### Sheets that contain chromium: maximum atomic spin moment and ionisation energy

This file covers 7 sheets that contain chromium. Their maximum atomic spin moment and ionisation energy are results of calculations with LDA in GPAW 26.7.0, not measured values. The crystal structures were relaxed beforehand with rev-vdW-DF2.

```
crystal            form  max. spin moment of an atom (μB)  ionisation energy (eV)
CrBr3          2 layers                             2.748                   6.255
CrAgP2Se6  single layer                             2.689                   5.598
CrCl3      single layer                             2.693                   6.659
CrSiTe3        2 layers                             2.830                   5.233
CrPS4          2 layers                             2.600                   5.789
CrGaS2Br2      2 layers                             2.670                   5.966
CrSBr          2 layers                             2.713                   5.797
```

The values of the ionisation energy and of the maximum atomic spin moment appear unrelated across these crystals. Within the table, the ionisation energy is highest for CrCl3, at 6.659 eV, and lowest for CrSiTe3, at 5.233 eV.